## Calculated maximum atomic spin moment and substitution energy of antimony-doped crystals

PBE calculations in CP2K 2026.2 give the maximum atomic spin moment and substitution energy of the 7 antimony-doped crystals listed here.

```
crystal	crystal structure	defect	max. spin moment of an atom (μB)	substitution energy (eV)
Si5GeN8	I-4	Sb-doped, cell of 28 atoms	0.34	6.348
Si3Ge3N8	Pm	Sb-doped, cell of 28 atoms	0.43	4.407
La2TiPbO6	R-3	Sb-doped, cell of 40 atoms	0.43	7.147
SiO2	P3_221	Sb-doped, cell of 27 atoms	0.44	6.575
Cd2SeS	P3m1	Sb-doped, cell of 36 atoms	0.55	2.325
LiScS2	R-3m	Sb-doped, cell of 28 atoms	0.64	4.007
S	P3_221	Sb-doped, cell of 27 atoms	0.83	0.487
```

The substitution energy mostly falls as the maximum atomic spin moment rises: a larger maximum atomic spin moment tends to mean a lower substitution energy. Exceptions exist. For Sb-doped La2TiPbO6, the maximum atomic spin moment is 0.43 μB and the substitution energy 7.147 eV, for Sb-doped Si5GeN8 they are 0.34 μB and 6.348 eV, so the maximum atomic spin moment of Sb-doped La2TiPbO6 is larger while its substitution energy is higher. Sb-doped La2TiPbO6 has the highest substitution energy, 7.147 eV, and Sb-doped S the lowest, 0.487 eV. The energies given are for neutral defects whose atoms come from or go to the pure elements.